Let us work through a set of 11 point defects in crystals that contain arsenic. Their substitution energy and change in volume per atom were calculated with the unnamed plane-wave code at the r2SCAN+D3(BJ)-ATM level and are listed below.

| crystal | crystal structure | defect | substitution energy (eV) | change in volume (%) |
|---|---|---|---|---|
| GaAs | zinc blende | Sb-doped, cell of 32 atoms | 2.839 | 3.0 |
| Al2GaInAsP3 | Cm | Cd-doped, cell of 48 atoms | 2.073 | 0.8 |
| CuAsS | Pnma | N-doped, cell of 24 atoms | 1.991 | −3.7 |
| BeSnAsP | Cc | B-doped, cell of 32 atoms | 1.772 | −1.4 |
| CaCuAs | P6_3/mmc | Te-doped, cell of 24 atoms | 0.876 | 2.7 |
| In6AsP5 | C222 | Zn-doped, cell of 24 atoms | 0.843 | −2.2 |
| Ga5InAs6 | P3m1 | Zn-doped, cell of 48 atoms | 0.620 | −0.3 |
| TaAs | I4_1md | V-doped, cell of 36 atoms | 0.404 | −0.6 |
| Al4SbAsP2 | R3m | Te-doped, cell of 32 atoms | 0.226 | −0.5 |
| Ga6In2Sb3As5 | P3m1 | Ge-doped, cell of 48 atoms | 0.093 | −1.2 |
| CuGe2As3 | Cc | Al-doped, cell of 36 atoms | −0.923 | −0.3 |

The highest substitution energy in the table belongs to Sb-doped GaAs (2.839 eV). The lowest belongs to Al-doped CuGe2As3 (−0.923 eV). Comparing change in volume per atom with substitution energy, we find no clear relation between the two in this table. We treat the defects as neutral and take the energies for atoms exchanged with the pure elements.